**Crystals with the Heusler structure compared by density of states near the Fermi level and Fermi velocity**

For 14 crystals with the Heusler structure, density of states near the Fermi level and Fermi velocity were calculated with r2SCAN, using GPAW 26.7.0. The results are collected below. The geometries come from a prior relaxation with PBE. The mean atomic mass is not a calculated result. It follows from the chemical formula.

```
crystal  mean atomic mass (u)  DOS within 0.2 eV of the Fermi level (states/eV per atom)  mean Fermi velocity (×10⁵ m/s)
MnCo2Si                    50                                                        0.3                           5.605
Ni2AgSn                    86                                                        0.6                           6.415
Mg2ZnPd                    55                                                        0.3                          11.645
MnInNi2                    72                                                        0.7                           4.303
Al2RhIr                    87                                                        0.3                           4.660
MnTlNi2                    94                                                        0.7                           4.249
ScZn2Ru                    69                                                        1.0                           3.639
LuInAu2                   171                                                        0.4                           9.454
CuAg2Sn                    99                                                        0.2                          12.127
AgAuHg2                   177                                                        0.3                          11.711
ScInCu2                    72                                                        0.4                           6.433
MnGaNi2                    61                                                        0.7                           4.116
LiGa2Ru                    62                                                        0.4                           7.174
Sc2AgAu                    99                                                        0.7                           4.819
```

In general, the density of states near the Fermi level decreases as the Fermi velocity increases, though not in every case. LuInAu2 and MnCo2Si go against this. LuInAu2 has the higher Fermi velocity (9.454 ×10⁵ m/s against 5.605 ×10⁵ m/s), yet its density of states near the Fermi level, 0.4 states/eV per atom, is higher than that of MnCo2Si, 0.3 states/eV per atom. No steady trend in Fermi velocity appears down the group: MnGaNi2 4.116 ×10⁵ m/s, MnInNi2 4.303 ×10⁵ m/s, MnTlNi2 4.249 ×10⁵ m/s.